## Densities of states near the Fermi level for crystals of two elements

The table below gives calculated densities of states near the Fermi level for 10 crystals of two elements, obtained with PBEsol+D3(BJ) as implemented in Quantum ESPRESSO 7.5. The crystal structures had been relaxed beforehand with r2SCAN, not with the method used for these calculations. Mean atomic masses are included for reference and are derived from the formulae, not from the calculations.

| crystal | DOS within 0.2 eV of the Fermi level (states/eV per atom) | mean atomic mass (u) |
|---|---|---|
| AuSn (P4/mmm) | 0.44 | 157.84 |
| LaI (NiAs type) | 0.55 | 132.91 |
| Ba2N (R-3m) | 0.64 | 96.22 |
| GaSb (I-4m2) | 0.39 | 95.74 |
| Ge7C (P-43m) | 0.09 | 65.05 |
| Sr2N (R-3m) | 0.32 | 63.08 |
| SrSi2 (I4_1/amd) | 0.30 | 47.93 |
| Al2Cu (I4/mcm) | 0.34 | 39.17 |
| Ca2N (R-3m) | 0.30 | 31.39 |
| SiC (NiAs type) | 0.11 | 20.05 |

Of the crystals listed, Ge7C has the lowest density of states near the Fermi level (0.09 states/eV per atom) and Ba2N the highest (0.64 states/eV per atom). On the whole, density of states near the Fermi level and mean atomic mass rise together: where the density of states near the Fermi level is higher, the mean atomic mass tends to be higher as well.

One counter-example is Al2Cu, whose density of states near the Fermi level of 0.34 states/eV per atom is higher than the 0.09 states/eV per atom of Ge7C. Even so, its mean atomic mass is lower, at 39.17 u compared with 65.05 u. The entries Ca2N 0.30 states/eV per atom, Sr2N 0.32 states/eV per atom, Ba2N 0.64 states/eV per atom differ in a single element, taken from successive rows of one group. Going down the group, the density of states near the Fermi level increases each time.